**Outward shift of the neighbours and maximum shift of a host atom of point defects in crystals that contain niobium**

The table below lists the outward shift of the neighbours and maximum shift of a host atom of 8 point defects in crystals that contain niobium, calculated with PET-MAD-S 1.6 in UPET.

```
crystal     crystal structure                                               defect  mean outward shift of neighbours (Å)  max. shift of a host atom (Å)
TiNb2Mo2N5               P3m1    Ti-on-Mo antisite (site 1 of 2), cell of 40 atoms                                  0.02                           0.02
Ti2NbMoN4               P-3m1                  Mo-on-Nb antisite, cell of 32 atoms                                 −0.01                           0.03
Hf2NbMoN4               P-6m2  N vacancy (next to 3 Hf and 3 Nb), cell of 31 atoms                                 −0.01                           0.05
Ti2NbAlC2                P3m1           Ti vacancy (site 1 of 4), cell of 47 atoms                                  0.04                           0.07
Ti2NbN3                  Immm                         Nb vacancy, cell of 29 atoms                                  0.02                           0.12
NbGe2                  P6_222                  Nb-on-Ge antisite, cell of 27 atoms                                  0.02                           0.12
Ta5NbN6                   P-6           Ta vacancy (site 3 of 4), cell of 35 atoms                                  0.09                           0.12
TaNbP2                     Pc     Ta-on-P antisite (site 2 of 2), cell of 32 atoms                                  0.11                           0.29
```

As a rule, the outward shift of the neighbours tends to be larger where the maximum shift of a host atom is larger. Against the tendency, the outward shift of the neighbours of the N vacancy in Hf2NbMoN4 is smaller than that of the Ti-on-Mo antisite in TiNb2Mo2N5 (−0.01 Å against 0.02 Å), even though the N vacancy in Hf2NbMoN4 has the larger maximum shift of a host atom (0.05 Å against 0.02 Å). The 3 crystals that contain molybdenum have a mean maximum shift of a host atom of 0.03 Å, the others one of 0.14 Å. Of all entries, the Ta-on-P antisite in TaNbP2 has the largest maximum shift of a host atom (0.29 Å), while the Ti-on-Mo antisite in TiNb2Mo2N5 has the smallest (0.02 Å).